Exercise: defect formation energy and maximum shift of a host atom for a set of point defects in crystals that contain silicon

Consider the following 12 point defects in crystals that contain silicon. Their defect formation energy and maximum shift of a host atom were calculated using UPET 0.3.1 at the PET-OMat-S level, and the results are given in the table.

| crystal | crystal structure | defect | defect formation energy (eV) | max. shift of a host atom (Å) |
|---|---|---|---|---|
| Si2N2O | Cmc2_1 | Si interstitial, cell of 31 atoms | 5.255 | 0.554 |
| TiMoSi2C4 | P3m1 | Si vacancy (site 2 of 2), cell of 31 atoms | 3.986 | 0.278 |
| Ti10Si3Ge3 | P-62m | Ge vacancy, cell of 31 atoms | 3.616 | 0.069 |
| Si7GeSn4 | Pm | Sn vacancy (site 3 of 4), cell of 23 atoms | 2.505 | 0.690 |
| SiGe9 | R3m | Ge vacancy (site 1 of 9), cell of 29 atoms | 2.369 | 0.372 |
| ZrTiSi2 | Pmc2_1 | Si vacancy (next to 2 Si, 3 Ti and 4 Zr), cell of 31 atoms | 2.318 | 0.111 |
| SiGe4Sn3 | Cm | Sn vacancy (site 3 of 3), cell of 31 atoms | 1.639 | 0.642 |
| Zn3Ni2Si | Fd-3m | Ni vacancy, cell of 23 atoms | 1.518 | 0.069 |
| SiGe5 | Imm2 | H interstitial, cell of 31 atoms | 1.054 | 0.493 |
| Si4GeC3 | P-43m | Ge-on-Si antisite, cell of 32 atoms | 0.799 | 0.084 |
| ZrSi2Ge2SnN8 | Pm | Zr-on-Si antisite (site 2 of 2), cell of 28 atoms | 0.127 | 0.369 |
| Si2GeC | Cm | Si-on-C antisite, +2% biaxial strain in the (10-10) plane, cell of 32 atoms | −0.874 | 0.313 |

No crystal in the table exceeds the defect formation energy of the Si interstitial in Si2N2O, which is 5.255 eV, and none falls below that of the Si-on-C antisite in Si2GeC, which is −0.874 eV. Knowing the defect formation energy of a crystal in this table tells us little about its maximum shift of a host atom. Averaged over the 8 crystals that contain germanium, the defect formation energy comes to 1.404 eV, compared with 3.269 eV for the rest.

Defect energies here refer to neutral defects, with atoms exchanged with the pure elements.